### Computed density of states near the Fermi level, change in volume per atom and distance to the site's neighbours across point defects in crystals that contain silicon

In this experiment the density of states near the Fermi level, change in volume per atom and distance to the site's neighbours of 15 point defects in crystals that contain silicon were computed with r2SCAN, and VASP 6.6.1 was used for all runs. The table collects the results.

| crystal | crystal structure | defect | DOS within 0.4 eV of the Fermi level (states/eV per atom) | change in volume (%) | mean distance to neighbours (Å) |
|---|---|---|---|---|---|
| SnGeSiC | P6_3mc | Al-doped, cell of 32 atoms | 0.089 | 0.4 | 2.4302 |
| YRu2Si2 | I4/mmm | Sb-doped, cell of 25 atoms | 0.451 | 2.5 | 2.5604 |
| Si4Ge3Sn | P3m1 | 6.25% Al | 0.084 | 0.7 | 2.4383 |
| WSiGe | Amm2 | 25% Mn | 0.242 | −1.8 | 2.6328 |
| FeSi | CsCl type | Sn-doped, cell of 32 atoms | 0.528 | 3.1 | 2.4669 |
| TiTa2WSi4 | Pmm2 | Mo-doped, cell of 32 atoms | 0.435 | −0.3 | 2.7710 |
| Pd2Si | P-62m | Sb-doped, cell of 27 atoms | 0.182 | 2.6 | 2.7282 |
| Ir3Si | I4/mcm | 25% Ge | 0.554 | 1.0 | 2.5521 |
| PdPtSi2 | Pmn2_1 | 25% Co | 0.246 | −2.9 | 2.5797 |
| ZrHfTi2Si8 | Cm | Ta-doped, cell of 24 atoms | 0.300 | 0.4 | 2.6998 |
| ZrHfCo4Si4 | P4/mmm | 25% Ge | 0.520 | 2.0 | 2.3048 |
| Pt2SiGe | Pm | 25% Sb | 0.280 | 3.7 | 2.8401 |
| Si5Ge2C3 | I-4m2 | 20% In | 0.116 | 7.0 | 2.2096 |
| Si3Ge4Sn2C | Imm2 | 25% Bi | 0.142 | 8.3 | 2.6898 |
| Ti3NbSi2Ge2 | Pmmm | 12.5% Al | 0.556 | 0.1 | 2.7660 |

- In these data the distance to the site's neighbours does not follow the density of states near the Fermi level in any evident way.
- Of all crystals in the table, Ti3NbSi2Ge2 with 12.5% Al has the highest density of states near the Fermi level, at 0.556 states/eV per atom, and Si4Ge3Sn with 6.25% Al the lowest, at 0.084 states/eV per atom.
- The 3 crystals that contain tin have a mean density of states near the Fermi level of 0.105 states/eV per atom, the others one of 0.367 states/eV per atom.